## Films with (001) faces: net spin moment per atom and work function

Each row is one of 7 films with (001) faces. The net spin moment per atom and work function come from calculations with LDA. The program was Quantum ESPRESSO 7.5. Before these calculations, each crystal structure had been relaxed with PBEsol.

```
crystal,crystal structure,film,net moment per atom (μB),work function (eV)
Ir2Ru3O10(001),–,"8 Å, Ir at the surface",0.00,5.16
SrCaCuO4(001),–,"12 Å, Ca at the surface",0.00,4.84
Sr2VO4(001),–,"13 Å, Sr at the surface",0.11,2.13
SrVPbO4(001),–,"13 Å, Pb at the surface",0.11,3.06
NbCrC2(001),–,"9 Å, Cr at the surface",0.36,4.98
FeB(001),Cmcm,5.9 Å,0.69,5.33
MnSi(001),P2_13,8.9 Å,0.70,4.57
```

These crystals show no clear relation between net spin moment per atom and work function. For the 4 crystals that contain oxygen, the net spin moment per atom averages 0.06 μB. For all the others it averages 0.58 μB.